The table below gives the maximum shift of a host atom and defect formation energy of 10 molybdenum interstitials in crystals that contain sulfur. I calculated all values with rev-vdW-DF2 in VASP.

| crystal | crystal structure | defect | max. shift of a host atom (Å) | defect formation energy (eV) |
|---|---|---|---|---|
| Mo2Se3S | C2/m | Mo interstitial, cell of 25 atoms | 0.184 | 4.949 |
| TiMoS4 | R3m | Mo interstitial, cell of 25 atoms | 0.191 | 0.074 |
| Mo4Te5S3 | Pm | Mo interstitial, cell of 25 atoms | 0.242 | 3.329 |
| WMo3S8 | Pmm2 | Mo interstitial, cell of 25 atoms | 0.957 | 2.429 |
| WMoS4 | P-6m2 | Mo interstitial, −1% biaxial strain in the (0001) plane, cell of 25 atoms | 0.958 | 2.692 |
| TaMoTe2S2 | P-6m2 | Mo interstitial, cell of 25 atoms | 1.016 | 1.865 |
| WMoSe3S | P3m1 | Mo interstitial, cell of 25 atoms | 1.025 | 2.743 |
| W3MoSe6S2 | Cm | Mo interstitial, cell of 25 atoms | 1.038 | 3.568 |
| W3MoTe4S4 | P3m1 | Mo interstitial, cell of 37 atoms | 1.042 | 2.366 |
| W3MoSe7S | P3m1 | Mo interstitial, cell of 37 atoms | 1.532 | 3.669 |

- Sorting the crystals by defect formation energy does not bring their maximum shifts of a host atom into any recognizable pattern.
- Taking the 6 crystals that contain tungsten as a group, I obtain a mean maximum shift of a host atom of 1.092 Å, against 0.408 Å for all other entries.
- The Mo interstitial in W3MoSe7S has the largest maximum shift of a host atom in the table, at 1.532 Å, while the Mo interstitial in Mo2Se3S has the smallest, at 0.184 Å.

Each defect is neutral, and its energy is stated for atoms exchanged with the pure elements.